**Iodine-doped crystals that contain selenium: substitution energy, distance to the site's neighbours and change in volume per atom**

Below are the substitution energy, distance to the site's neighbours and change in volume per atom of 12 iodine-doped crystals that contain selenium. They come from PBEsol calculations in VASP.

\begin{tabular}{lrrrrr}
\hline
crystal & crystal structure & defect & substitution energy (eV) & mean distance to neighbours (Å) & change in volume (\%) \\
\hline
Zn2TeSe & P2 & I-doped, cell of 24 atoms & 0.408 & 2.95 & 0.37 \\
MgHgTeSe & R3m & I-doped, cell of 32 atoms & -0.069 & 3.05 & 1.43 \\
In4SeS3 & Pm & I-doped, cell of 32 atoms & 0.745 & 3.03 & 0.65 \\
Zn2SeS & P3m1 & I-doped, cell of 32 atoms & 1.970 & 2.77 & 2.99 \\
FeSe2 & Pnnm & I-doped, cell of 24 atoms & 1.491 & 2.52 & 2.83 \\
Se & P3\_121 & I-doped, cell of 27 atoms & 0.750 & 2.82 & 1.73 \\
Cu3AsSe4 & I-42m & I-doped, cell of 32 atoms & 0.178 & 2.71 & 1.78 \\
Hg2SeS & P3m1 & I-doped, cell of 36 atoms & -0.006 & 3.03 & 2.14 \\
PdSeS & P2\_1/c & I-doped, cell of 24 atoms & 0.774 & 2.76 & 5.09 \\
SbAs3Te5Se & P1 & I-doped, cell of 30 atoms & -0.082 & 3.14 & 0.73 \\
PbPSe3 & P2\_1/c & I-doped, cell of 40 atoms & 0.632 & 2.86 & 1.59 \\
ZnCdSeS & P3m1 & I-doped, cell of 36 atoms & 1.110 & 2.90 & 3.84 \\
\hline
\end{tabular}

For distance to the site's neighbours, I-doped SbAs3Te5Se stands at the top with 3.14 Å. I-doped FeSe2 stands at the bottom with 2.52 Å. A trend links the two properties. When the distance to the site's neighbours is larger, the substitution energy is usually lower. An exception is I-doped ZnCdSeS. Its distance to the site's neighbours of 2.90 Å is larger than the 2.71 Å of I-doped Cu3AsSe4. Its substitution energy of 1.110 eV is higher than the 0.178 eV of I-doped Cu3AsSe4.